### Crystals that contain tungsten: volume per atom and density

The table lists the volume per atom and density of 10 crystals that contain tungsten, calculated with r2SCAN in the unnamed plane-wave code. Mean atomic masses follow from the formulas, not from the calculations.

```
crystal             volume per atom (Å³)  density (g/cm³)  mean atomic mass (u)
Ru3WO8 (Immm)                      10.73              7.9                  51.3
TiWO5 (I4mm)                       17.29              4.3                  44.5
W3Mo (R-3m)                        15.84             17.0                 161.9
TaWMoAs3 (R3)                      16.55             11.5                 114.3
WMo3N4 (Cm)                        10.09             10.9                  66.0
VWO5 (I4mm)                        16.43              4.5                  45.0
WSiO5 (I4mm)                       14.64              4.7                  41.7
Zr2Ti2NbWN6 (P3m1)                 10.62              8.3                  53.2
W4SiGe5 (Imm2)                     20.43              9.2                 112.7
HfWC2 (R-3m)                       11.26             14.2                  96.6
```

W4SiGe5 has the largest volume per atom in the table (20.43 Å³), WMo3N4 the smallest volume per atom (10.09 Å³). No clear link between volume per atom and density appears here. To obtain density in g/cm³, divide the mean atomic mass in u by the volume per atom in Å³ and multiply by 1.6605. TaWMoAs3 and VWO5 have nearly the same volume per atom (16.55 Å³ and 16.43 Å³) but clearly different density (11.5 g/cm³ and 4.5 g/cm³).